Here we have 10 crystals that contain aluminium, and for each one the table lists the formation energy, density and volume per atom, which we calculated with WC in GPAW 26.7.0.

| crystal | formation energy (eV/atom) | density (g/cm³) | volume per atom (Å³) |
|---|---|---|---|
| AlAs (wurtzite) | −0.4504 | 3.7 | 22.936 |
| ScAl2InO6 (R3) | −2.8134 | 5.1 | 10.036 |
| AlInSbAs (R3m) | −0.1969 | 4.9 | 28.480 |
| AlCo (CsCl type) | −0.6201 | 6.3 | 11.366 |
| Al3InN4 (Pmmm) | −0.8061 | 5.5 | 9.520 |
| Mn2AlCo4Ge (P4/mmm) | −0.3163 | 8.1 | 11.342 |
| AlGaSbAs (R3m) | −0.2039 | 4.7 | 25.983 |
| AlIn2Sb2As (I-4m2) | −0.1298 | 5.2 | 30.372 |
| Al5Mo (P6_322) | −0.2443 | 4.2 | 15.235 |
| AlCo (P2_13) | −0.4467 | 6.0 | 11.853 |

There's a tendency here. Where the formation energy is higher, the volume per atom is usually larger as well. If you compare Mn2AlCo4Ge with AlAs, it goes against the trend. Mn2AlCo4Ge has the higher formation energy (−0.3163 eV/atom against −0.4504 eV/atom), and still its volume per atom (11.342 Å³) is smaller than that of AlAs (22.936 Å³).